### Results for crystals that contain boron: formation energy, Young's modulus, minimum optical phonon frequency and Poisson's ratio

The table below lists the formation energy, Young's modulus, minimum optical phonon frequency and Poisson's ratio of 11 crystals that contain boron. All values were calculated with PET-OMat-S in UPET 0.3.1.

\begin{tabular}{lrrrrr}
\hline
crystal & structure & formation energy (eV/atom) & Young's modulus (GPa) & min. optical phonon at Γ (cm⁻¹) & Poisson's ratio \\
\hline
In2BSb2As & P3m1 & 0.20 & 57 & 30 & 0.3045 \\
Ag2B & Pnnm & 0.76 & 45 & 38 & 0.4237 \\
Ti2SnB & P6\_3/mmc & -0.52 & 188 & 67 & 0.2279 \\
VFe7B4 & Cmm2 & -0.34 & 321 & 69 & 0.2318 \\
InB3P4 & P-4m2 & -0.13 & 169 & 85 & 0.2584 \\
B3SbAsP & P3m1 & 0.10 & 243 & 103 & 0.1666 \\
Zr2MnMoB8 & Pmmm & -0.61 & 454 & 139 & 0.1953 \\
Ta3VB4 & Pm & -0.79 & 503 & 155 & 0.1972 \\
MnWB2 & Amm2 & -0.42 & 409 & 202 & 0.2533 \\
VWB2 & Amm2 & -0.65 & 506 & 219 & 0.2140 \\
NbB2 & P6/mmm & -0.69 & 484 & 406 & 0.1930 \\
\hline
\end{tabular}

A higher formation energy is, for the most part, accompanied by a lower Young's modulus. VFe7B4 and Ti2SnB do not follow the tendency. The formation energy is -0.34 eV/atom for VFe7B4 and -0.52 eV/atom for Ti2SnB, so higher for VFe7B4, while the Young's modulus of VFe7B4 (321 GPa) is higher than that of Ti2SnB (188 GPa).